For each of 6 crystals of space group C222 that contain silicon, the table records the maximum atomic spin moment, lattice parameter b and lattice parameter c as calculated with PBEsol in VASP.

| crystal | max. spin moment of an atom (μB) | b (Å) | c (Å) |
|---|---|---|---|
| Zr2CoNi3Si4 | 0.535 | 9.6650 | 5.257 |
| Cr3Si4As2 | 0.954 | 7.7693 | 6.516 |
| Hf2CoNi3Si4 | 0.475 | 9.6295 | 5.228 |
| Hf2CoPt3Si4 | 0.542 | 10.0405 | 5.452 |
| ZrHfCo2Ni2Si4 | 0.324 | 9.6578 | 5.227 |
| Nb2Co2NiPtSi4 | 0.212 | 10.0044 | 5.136 |

The sequence of the crystals is identical whether arranged by lattice parameter c or by maximum atomic spin moment. The maximum atomic spin moment ranges from 0.212 μB for Nb2Co2NiPtSi4 to 0.954 μB for Cr3Si4As2.